## Mean nearest-neighbour distance and in-plane Young's modulus of single layers

The mean nearest-neighbour distance and in-plane Young's modulus of 17 single layers in this table come from SevenNet-l3i5 calculations in SevenNet.

```
crystal    mean nearest-neighbour distance (Å)  in-plane Young's modulus (N/m)
MnI2                                     2.917                            15.5
PtTe2                                    2.710                            18.7
NbSe2                                    2.623                            52.5
SnS2                                     2.595                            55.4
Zr3SnS8                                  2.585                            54.1
ZrHf2SeS5                                2.567                            62.7
ZrHf2S6                                  2.555                            66.0
PtSe2                                    2.532                            44.8
Ga5InSe6                                 2.504                            44.7
NbS2                                     2.493                            72.0
Ta3NbS8                                  2.481                            74.5
WSeS                                     2.467                            80.8
Ti3SnS8                                  2.458                            58.5
PtS2                                     2.403                            57.6
VS2                                      2.355                            64.9
PtO2                                     2.058                           127.2
C                                        1.425                           328.9
```

A smaller mean nearest-neighbour distance is mostly found in crystals whose in-plane Young's modulus is higher. The trend fails for SnS2 against Ga5InSe6. In-plane Young's modulus: 55.4 N/m and 44.7 N/m. Mean nearest-neighbour distance: 2.595 Å and 2.504 Å. So SnS2 has the higher in-plane Young's modulus, yet its mean nearest-neighbour distance is larger.